### Summary of minimum optical phonon frequency, volume per atom, density and elastic constant C44 for crystals of space group R3m

This memo reports the minimum optical phonon frequency, volume per atom, density and elastic constant C44 of 13 crystals of space group R3m. All values were calculated with SevenNet-l3i5+D3(BJ) using SevenNet 0.13.0.

\begin{tabular}{lrrrr}
\hline
crystal & min. optical phonon at Γ (cm⁻¹) & volume per atom (Å³) & density (g/cm³) & C44 (GPa) \\
\hline
Al2CS & 134.6 & 15.2 & 2.7 & 34 \\
Cs2GeI3Cl3 & 22.9 & 36.4 & 4.2 & 4 \\
Cs2SnI3Cl3 & 13.1 & 38.4 & 4.2 & 4 \\
CeZrS2O2 & 79.9 & 19.2 & 4.7 & 5 \\
In5AsP4 & 40.6 & 26.2 & 4.9 & 31 \\
Zn4Cd3Se3S4 & 16.9 & 23.2 & 4.9 & 11 \\
InBPN & 132.2 & 14.0 & 5.1 & 18 \\
AlSbTeSe2 & 50.7 & 24.9 & 5.8 & 20 \\
YSc2In2N5 & 82.0 & 12.5 & 6.3 & 96 \\
ZnAlTlO4 & 75.9 & 12.0 & 7.1 & 42 \\
Bi2TeSeS & 38.1 & 28.8 & 7.6 & 24 \\
ZnGaTlO4 & 69.7 & 12.6 & 7.6 & 44 \\
ZnInTlO4 & 58.8 & 13.9 & 7.6 & 39 \\
\hline
\end{tabular}

Where only one element changes, moving down a group of the periodic table, the elastic constant C44 does not change in one direction throughout: ZnAlTlO4 42 GPa, ZnGaTlO4 44 GPa, ZnInTlO4 39 GPa. A tendency is apparent: where the elastic constant C44 is higher, the volume per atom is usually smaller. The tendency is not followed by Bi2TeSeS and CeZrS2O2. Here Bi2TeSeS has the higher elastic constant C44, 24 GPa compared with 5 GPa, while its volume per atom of 28.8 Å³ is larger than the value of 19.2 Å³ for CeZrS2O2. A second exception is given by In5AsP4 and InBPN. Of the two, the higher elastic constant C44 belongs to In5AsP4 (31 GPa, against 18 GPa for InBPN), while its volume per atom of 26.2 Å³ is nonetheless larger than the 14.0 Å³ of InBPN. The 4 crystals that contain indium have a mean elastic constant C44 of 46 GPa, compared with 21 GPa for the remaining crystals.

Calculations of this kind do not establish whether all of these crystals can be made, and some of them exist only on paper.